The table lists elastic constant C13, shear modulus and Debye temperature for 12 crystals of two elements. I calculated all values with PBEsol in ABINIT 10.8.3.

\begin{tabular}{lrrrr}
\hline
crystal & structure & C13 (GPa) & shear modulus (GPa) & elastic Debye temperature (K) \\
\hline
LiI & wurtzite & 12.19 & 4.60 & 121.56 \\
LiBr & wurtzite & 16.23 & 6.06 & 165.82 \\
MgSe & wurtzite & 36.62 & 15.61 & 246.32 \\
LiF & wurtzite & 42.37 & 20.41 & 476.92 \\
Mg3P2 & P-3m1 & 33.37 & 30.05 & 445.77 \\
SiSn & P-6m2 & 25.81 & 35.68 & 309.84 \\
Sc4C3 & R-3m & 91.20 & 40.33 & 470.18 \\
Si5Sn3 & P-4m2 & 47.81 & 40.78 & 355.59 \\
ZnO & wurtzite & 108.49 & 40.84 & 393.68 \\
SiGe & P-6m2 & 29.13 & 56.23 & 449.52 \\
ZrO2 & P4\_2/nmc & 65.20 & 76.47 & 527.45 \\
SiC & P-6m2 & 32.95 & 158.81 & 1067.14 \\
\hline
\end{tabular}

A higher Debye temperature tends to go with a higher shear modulus, though not in every case. One exception: LiF has a higher Debye temperature than Si5Sn3, 476.92 K against 355.59 K, but its shear modulus is lower, 20.41 GPa against 40.78 GPa. The Debye temperature ranges from 121.56 K for LiI to 1067.14 K for SiC.